Using GPAW and GLLB-SC, we determined the band gap and effective hole mass of 7 crystals that contain bismuth. The table summarizes these results. The geometries were taken from an earlier relaxation with PBE+D3(BJ). The mean atomic mass was not a result of the calculations but followed from the chemical formula.

| crystal | band gap (eV) | mean atomic mass (u) | hole mass (mₑ) |
|---|---|---|---|
| BiAsTeSe2 (R3m) | 0.8 | 114 | 0.2 |
| BiAsS2I2 (Pmc2_1) | 2.5 | 100 | 0.7 |
| InBiSe3 (R3m) | 1.2 | 112 | 0.5 |
| Bi3SbTe3S3 (Pm) | 0.6 | 123 | 0.2 |
| ScBiTeSe2 (R3m) | 2.0 | 108 | 0.7 |
| Bi2SeSCl2 (Pmc2_1) | 3.0 | 100 | 0.8 |
| Bi2Sb2Te5Se (Pm) | 0.5 | 138 | 0.1 |

The largest band gap in the table was found for Bi2SeSCl2, at 3.0 eV, and the smallest for Bi2Sb2Te5Se, at 0.5 eV. Across the table, the mean atomic mass mostly decreased where the band gap increased.

Calculations of this kind did not establish whether all of these crystals can be made, and some exist only on paper.